Calculated formation energy, density and mean nearest-neighbour distance of crystals of space group Cm that contain carbon

Calculations with PBEsol in VASP 6.6.1 yield the formation energy, density and mean nearest-neighbour distance of the 11 crystals of space group Cm that contain carbon in the table.

| crystal | formation energy (eV/atom) | density (g/cm³) | mean nearest-neighbour distance (Å) |
|---|---|---|---|
| Zr5Hf2CN6 | -1.85 | 9.13 | 2.2487 |
| TiMoCN | -0.65 | 6.65 | 2.0246 |
| Ti5GeSnC5 | -0.22 | 5.82 | 2.0929 |
| B4C | -0.11 | 2.56 | 1.6092 |
| Si8Ge3C5 | 0.20 | 3.84 | 1.9845 |
| Ge9C | 0.21 | 5.47 | 2.2731 |
| Si2Ge5C3 | 0.53 | 5.44 | 2.0341 |
| Si2Sn5C3 | 0.65 | 5.89 | 2.1480 |
| SnC7 | 0.71 | 4.08 | 1.5319 |
| Si2SnC3 | 0.75 | 3.76 | 1.7721 |
| Si2Pb5C3 | 0.83 | 8.78 | 2.2156 |

The density of Zr5Hf2CN6, 9.13 g/cm³, is the highest in the table, and that of B4C, 2.56 g/cm³, is the lowest. Crystals with a higher density tend to have a larger mean nearest-neighbour distance as well. The tendency does not hold for TiMoCN and Ge9C: the density of TiMoCN is higher (6.65 g/cm³ against 5.47 g/cm³), but its mean nearest-neighbour distance, 2.0246 Å, is smaller than that of Ge9C, 2.2731 Å. Along the series Si2Ge5C3 5.44 g/cm³, Si2Sn5C3 5.89 g/cm³, Si2Pb5C3 8.78 g/cm³, in which one element moves down its group, the density rises at every step.